**Calculated minimum direct gaps of crystals that contain oxygen**

Table 1 gives calculated values of minimum direct gaps for 16 crystals that contain oxygen. The calculations used revPBE and were run in GPAW. All calculations start from structures that had been relaxed with PBEsol. Unlike the other columns, the mean atomic mass comes from the formula alone.

| crystal | structure | minimum direct gap (eV) | mean atomic mass (u) |
|---|---|---|---|
| BaSrTiO4 | I4mm | 2.2 | 48.1 |
| ScTaO4 | P-4m2 | 3.0 | 48.3 |
| SrTi2PbO6 | P4mm | 2.5 | 48.7 |
| GeO2 | P6_3/mmc | 2.9 | 34.9 |
| MoBi2O6 | Cmce | 0.4 | 67.8 |
| WO3 | ReO3 type | 1.7 | 58.0 |
| Mg3ZnO4 | P4/mmm | 3.7 | 25.3 |
| La3ScO6 | P3m1 | 3.6 | 55.8 |
| BaCaCu4O4 | I-4m2 | 1.7 | 49.6 |
| HfO2 | P3_121 | 4.8 | 70.2 |
| PbZrO3 | Pnma | 2.7 | 69.3 |
| LaLuO3 | P3m1 | 4.4 | 72.4 |
| SiGeO4 | Cmmm | 3.2 | 27.5 |
| LuIn2BiO6 | P-3m1 | 2.1 | 71.0 |
| BaSrTi2O6 | Pm | 2.4 | 41.7 |
| YScAl2O6 | P4/mmm | 2.6 | 28.4 |

The mean atomic mass varies without a clear dependence on the minimum direct gap. HfO2 shows the largest minimum direct gap in the table, with 4.8 eV. MoBi2O6 lies at the other end, with 0.4 eV.